Each row gives the calculated electron–phonon coupling constant, minimum optical phonon frequency and phonon-limited resistivity at 300 K for one of 11 crystals that contain nitrogen. The calculations used r2SCAN, run in the unnamed plane-wave code.

| crystal | structure | electron–phonon coupling λ | min. optical phonon at Γ (cm⁻¹) | resistivity from phonons at 300 K (μΩ cm) |
|---|---|---|---|---|
| MoN | WC type | 1.307 | 498 | 23 |
| TaWMoN3 | R3 | 1.245 | 151 | 34 |
| TaMo2N3 | P-62m | 0.840 | 164 | 28 |
| Mo2AsN | P-6m2 | 0.676 | 176 | 31 |
| TiTaN2 | P-6m2 | 0.604 | 173 | 33 |
| TaNbN | P4/nmm | 0.591 | 99 | 24 |
| Ti2TaC2N | P-3m1 | 0.591 | 146 | 18 |
| ZrHfCN | P3m1 | 0.553 | 159 | 29 |
| HfTaN2 | P-6m2 | 0.552 | 112 | 29 |
| HfTiN2 | P-6m2 | 0.419 | 186 | 24 |
| Ta2NbCN2 | Amm2 | 0.342 | 166 | 24 |

No crystal in the table exceeds the minimum optical phonon frequency of MoN, which is 498 cm⁻¹. None falls below that of TaNbN, which is 99 cm⁻¹. Within this set, the minimum optical phonon frequency does not follow the electron–phonon coupling constant in any recognizable way. For the 7 entries that contain tantalum, the mean minimum optical phonon frequency comes to 144 cm⁻¹. For the rest it is 255 cm⁻¹.